## Properties of crystals that contain tin: Young's modulus and bulk modulus

Listed here are 8 crystals that contain tin with their Young's modulus and bulk modulus. The values were calculated with PBEsol, using GPAW.

| crystal | structure | Young's modulus (GPa) | bulk modulus (GPa) |
|---|---|---|---|
| GeSnTeS | R3m | 73.1 | 45.6 |
| NaBeAgSnSe4 | I-4 | 37.1 | 46.9 |
| SnPb2Se3 | P-3m1 | 77.5 | 53.2 |
| Sn3Se2S | Immm | 80.9 | 57.5 |
| SiSn | Imm2 | 88.6 | 60.9 |
| Be2SiSnSb2As2 | P1 | 102.1 | 64.7 |
| Cd3SnS4 | Pm-3m | 92.4 | 78.8 |
| TiSnO4 | I-4m2 | 129.5 | 178.8 |

A higher bulk modulus generally goes with a higher Young's modulus in this table, with some exceptions. The tendency does not hold for NaBeAgSnSe4 and GeSnTeS. With a bulk modulus of 46.9 GPa, NaBeAgSnSe4 exceeds GeSnTeS (45.6 GPa), while its Young's modulus of 37.1 GPa is lower than the 73.1 GPa of GeSnTeS.